The maximum atomic spin moment and volume per atom shown here for 13 crystals that contain lutetium come from PBE calculations run in VASP. The mean atomic mass isn't a calculated result. It follows directly from the formula.

| crystal | structure | max. spin moment of an atom (μB) | volume per atom (Å³) | mean atomic mass (u) |
|---|---|---|---|---|
| LuMnGe2 | Cmmm | 2.03 | 16.9 | 93.79 |
| Lu3AlFe6Ni2 | P6_3/mmc | 2.01 | 14.7 | 83.70 |
| Lu2FeAs2 | Cmc2_1 | 1.67 | 19.6 | 111.13 |
| Lu6InFe2 | Immm | 1.35 | 23.8 | 141.81 |
| Lu5Cr19C6 | Cmmm | 1.34 | 12.5 | 64.49 |
| Lu2Co12P7 | P-6 | 0.74 | 11.8 | 60.66 |
| Lu2CoC4 | Ibam | 0.38 | 12.2 | 65.27 |
| LuAl4Ni | Cmcm | 0.00 | 16.9 | 56.93 |
| La6LuNi3 | P6_3mc | 0.00 | 27.7 | 118.45 |
| LuFeB3C | Pbam | 0.00 | 8.8 | 45.88 |
| LuNiAu12 | Fm-3c | 0.00 | 19.4 | 185.52 |
| LuNiB4 | Pbam | 0.00 | 9.3 | 46.15 |
| Lu12Ni2Sn3 | I4/mmm | 0.00 | 25.6 | 151.36 |

Lu5Cr19C6 and Lu2CoC4 nearly match in mean atomic mass (64.49 u and 65.27 u), while their values of maximum atomic spin moment, 1.34 μB and 0.38 μB, are clearly apart. For this set, the mean atomic mass and the maximum atomic spin moment look largely unrelated. The mean maximum atomic spin moment is 1.26 μB across the 4 crystals that contain iron, compared with 0.50 μB across the others.